**Crystals that contain selenium, calculated band gap, formation energy and effective electron mass**

Below are 9 crystals that contain selenium with their band gap, formation energy and effective electron mass. Each value was computed in GPAW 26.7.0 at the PBE level.

| crystal | band gap (eV) | formation energy (eV/atom) | electron mass (mₑ) |
|---|---|---|---|
| MgGa2Se4 (I-42m) | 1.111 | -0.78 | 0.142 |
| Mg6Te2SeS3 (P3m1) | 1.416 | -1.17 | 0.231 |
| Mg2Pb2TeSe3 (P3m1) | 1.499 | -0.73 | 0.674 |
| AlInCu2Se4 (P-3m1) | 0.506 | -0.37 | 0.134 |
| Cs2Y2Cd2Te5Se (Amm2) | 1.516 | -1.15 | 0.350 |
| BiSb3Te4Se2 (Cm) | 0.486 | -0.19 | 0.131 |
| Ga2TeSe (P4/mbm) | 0.331 | -0.34 | 0.305 |
| Cd2PbSe3 (I-4m2) | 0.942 | -0.52 | 0.269 |
| Zn2Pb4Te5Se (Pm) | 0.572 | -0.35 | 0.393 |

In most cases, where the band gap is larger, the formation energy is lower. Mg2Pb2TeSe3 goes against this. Its band gap is larger than that of MgGa2Se4 (1.499 eV against 1.111 eV). Yet its formation energy is higher (-0.73 eV/atom against -0.78 eV/atom). The 3 crystals that contain magnesium have a mean formation energy of -0.89 eV/atom. The rest average -0.49 eV/atom. The formation energy is highest for BiSb3Te4Se2 and lowest for Mg6Te2SeS3. The two values are -0.19 eV/atom and -1.17 eV/atom.